## Calculated lattice parameter c, mean nearest-neighbour distance, lattice parameter b and formation energy of crystals of space group P2/m that contain tin

The lattice parameter c, mean nearest-neighbour distance, lattice parameter b and formation energy given below for 9 crystals of space group P2/m that contain tin were obtained from PBE calculations performed with CP2K 2026.2.

| crystal | c (Å) | mean nearest-neighbour distance (Å) | b (Å) | formation energy (eV/atom) |
|---|---|---|---|---|
| Sn4Te2SeS | 7.6117 | 3.052 | 4.394 | -0.34 |
| Ge3Sn | 7.3473 | 2.551 | 4.241 | 0.07 |
| WGe2SnO8 | 9.3768 | 1.944 | 3.054 | -1.52 |
| Cu2AuPdSn4 | 7.4131 | 2.727 | 4.198 | -0.13 |
| NaLiSn4As4 | 9.3142 | 2.784 | 4.078 | -0.23 |
| HfGeSn2O8 | 9.5106 | 2.021 | 3.190 | -1.96 |
| SnPbP2 | 7.3012 | 2.457 | 4.255 | 0.04 |
| HfGe2SnO8 | 9.3427 | 1.962 | 3.096 | -1.95 |
| Sn6Se5S | 10.4904 | 3.013 | 4.287 | -0.42 |

Sn6Se5S shows the largest lattice parameter c of all entries, 10.4904 Å. At the other end of the range lies SnPbP2, with 7.3012 Å. There is a general tendency for the lattice parameter c to decrease as the formation energy increases.

Sn6Se5S and HfGe2SnO8 provide a counterexample. The formation energy of Sn6Se5S is higher (-0.42 eV/atom against -1.95 eV/atom), but the lattice parameter c of Sn6Se5S is larger (10.4904 Å against 9.3427 Å). Averaged over the 3 crystals that contain oxygen, the lattice parameter c is 9.4100 Å. For the other crystals the average is 8.2463 Å.